### Films that contain aluminium: minimum direct gap, ionisation energy and electron affinity

We run PBE+D2 calculations in Quantum ESPRESSO 7.5 on 6 films that contain aluminium and collect their minimum direct gap, ionisation energy and electron affinity in the table below. We don't relax the structures in these runs. That step uses PBEsol, a different method, and happens first.

| crystal | crystal structure | film | minimum direct gap (eV) | ionisation energy (eV) | electron affinity (eV) |
|---|---|---|---|---|---|
| NaLiAl2O4(010) | C2/m | 7.1 Å | 3.12 | 5.3 | 2.13 |
| AlN(11-20) | wurtzite | 9.3 Å | 2.99 | 5.8 | 2.85 |
| Al3P2N(11-20) | P3m1 | 7.2 Å | 1.69 | 5.5 | 3.96 |
| Al2SbAs(11-20) | P3m1 | 10.4 Å | 1.32 | 5.0 | 3.95 |
| Al2SbP(11-20) | R3m | 8.2 Å | 1.21 | 5.1 | 4.25 |
| AlSb(10-10) | wurtzite | 15.1 Å | 1.09 | 4.8 | 3.84 |

Ionisation energy and minimum direct gap tend to move together here: a higher ionisation energy usually comes with a larger minimum direct gap. AlN(11-20) breaks this: its ionisation energy is 5.8 eV against 5.3 eV for NaLiAl2O4(010), so it has the higher ionisation energy, yet its minimum direct gap of 2.99 eV is smaller than the 3.12 eV of NaLiAl2O4(010).